Each row of the table is one of 10 crystals that contain tantalum. The columns give the elastic constant C13, volume per atom and maximum zone-centre phonon frequency without LO shift. All entries were obtained with PET-OMat-S+D3(BJ) in UPET 0.3.1.

| crystal | structure | C13 (GPa) | volume per atom (Å³) | max. phonon at Γ, no LO shift (cm⁻¹) |
|---|---|---|---|---|
| TaNb2PO10 | P-4 | 22.09 | 12.95 | 1016 |
| BaTa2Nb2O11 | R-3m | 51.25 | 17.07 | 973 |
| TaGaC2 | P6_3mc | 95.61 | 13.48 | 798 |
| TaInC2 | P6_3mc | 91.30 | 15.27 | 831 |
| TaNb2BiO10 | P-4 | 24.27 | 14.20 | 925 |
| LuTaO4 | R-3m | 183.28 | 10.87 | 711 |
| TaNb2AsO10 | P-4 | 23.45 | 13.49 | 992 |
| TaVO4 | R-3m | 196.95 | 9.94 | 679 |
| Li2TaSbO6 | R3 | 99.74 | 10.47 | 848 |
| TaVMo2O11 | R3m | 37.73 | 15.07 | 993 |

No crystal in the table exceeds the elastic constant C13 of TaVO4, which is 196.95 GPa. None falls below that of TaNb2PO10, which is 22.09 GPa. The table shows a tendency. A higher maximum zone-centre phonon frequency without LO shift usually comes with a lower elastic constant C13.

An exception appears with BaTa2Nb2O11 and TaNb2BiO10. With 973 cm⁻¹, BaTa2Nb2O11 has the higher maximum zone-centre phonon frequency without LO shift, while TaNb2BiO10 has 925 cm⁻¹. The elastic constant C13 of BaTa2Nb2O11, 51.25 GPa, is higher than the 24.27 GPa of TaNb2BiO10. Split the table into the 4 crystals that contain niobium and the others. The mean elastic constant C13 is 30.27 GPa in the first group. It is 117.44 GPa in the second. Whether all of these crystals can be made is not settled by calculations of this kind. Some are known only on paper.